For 8 crystals with the wurtzite structure, the table shows density and band gap. These are results of BEEF-vdW calculations run in VASP 6.6.1.

\begin{tabular}{lrr}
\hline
crystal & density (g/cm³) & band gap (eV) \\
\hline
GaN & 5.852 & 1.72 \\
InN & 6.554 & 0.00 \\
GaP & 3.981 & 1.40 \\
ZnTe & 5.300 & 1.01 \\
AlN & 3.196 & 4.24 \\
GaSb & 5.191 & 0.00 \\
InAs & 5.206 & 0.00 \\
BS & 2.987 & 0.00 \\
\hline
\end{tabular}

At the top of the range in density stands InN, with 6.554 g/cm³. At the bottom stands BS, with 2.987 g/cm³. The band gap and the density appear unrelated across this table. In the series AlN 3.196 g/cm³, GaN 5.852 g/cm³, InN 6.554 g/cm³, one element moves down a group and the density rises at each step.